**Computed band gaps of crystals that contain arsenic**

Below you find the band gaps for 10 crystals that contain arsenic. The numbers are calculated values. We used HSE06@PBE in GPAW. The crystal structures were relaxed beforehand with a different method, PBE. The mean atomic mass is listed for comparison. It is worked out from the formula alone.

| crystal | structure | band gap (eV) | mean atomic mass (u) |
|---|---|---|---|
| Al4In3As6P | Cm | 1.420 | 67 |
| Al2In2AsP3 | Cmm2 | 1.871 | 56 |
| In6AsP5 | Cm | 0.894 | 77 |
| Al2Ga2Sb3As | Amm2 | 0.828 | 79 |
| PbAs2S4 | Pnma | 1.401 | 69 |
| NaAlAsI | Fmmm | 1.844 | 63 |
| AlGa3As2P2 | Pm | 1.862 | 56 |
| Al6Sb3As2P | P31m | 0.865 | 59 |
| TaAsO4 | Pnna | 4.391 | 53 |
| Ga3AlAs4 | P-43m | 1.231 | 67 |

- The largest band gap belongs to TaAsO4 (4.391 eV). The smallest band gap belongs to Al2Ga2Sb3As (0.828 eV).
- Crystals with a larger band gap tend to have a lower mean atomic mass.
- Compare PbAs2S4 with Al6Sb3As2P. The band gap is 1.401 eV for PbAs2S4 and 0.865 eV for Al6Sb3As2P. By the tendency, you would expect the opposite of what we find: the mean atomic mass of PbAs2S4 is higher, 69 u against 59 u.